## Computed minimum direct gap and electron affinity of films that contain oxygen

The table lists the minimum direct gap and electron affinity of 6 films that contain oxygen, calculated with HSEsol in the unnamed plane-wave code. The structures are relaxed with HSE06 first and then used as they are.

```
crystal           crystal structure    film  minimum direct gap (eV)  electron affinity (eV)
SnPb3O6(11-20)                  R-3   5.9 Å                     2.56                     3.4
YTaO4(110)                     C2/c   4.7 Å                     5.86                     1.6
ZrGe2O6(10-11)                P-31m  12.4 Å                     5.04                     3.3
Sr2ScBiO6(11-20)                R-3   8.7 Å                     2.73                     4.2
ScHfTaO6(100)                P4_2nm   4.8 Å                     5.61                     3.3
ZnGeO3(10-11)                   R-3  16.5 Å                     3.56                     4.6
```

ZnGeO3(10-11) has the largest electron affinity in the table, at 4.6 eV, and YTaO4(110) the smallest, at 1.6 eV. In general, where the minimum direct gap is larger, the electron affinity is smaller. ZnGeO3(10-11) and SnPb3O6(11-20) go the other way. ZnGeO3(10-11) has the larger minimum direct gap, 3.56 eV against 2.56 eV, and still its electron affinity is larger, 4.6 eV against 3.4 eV.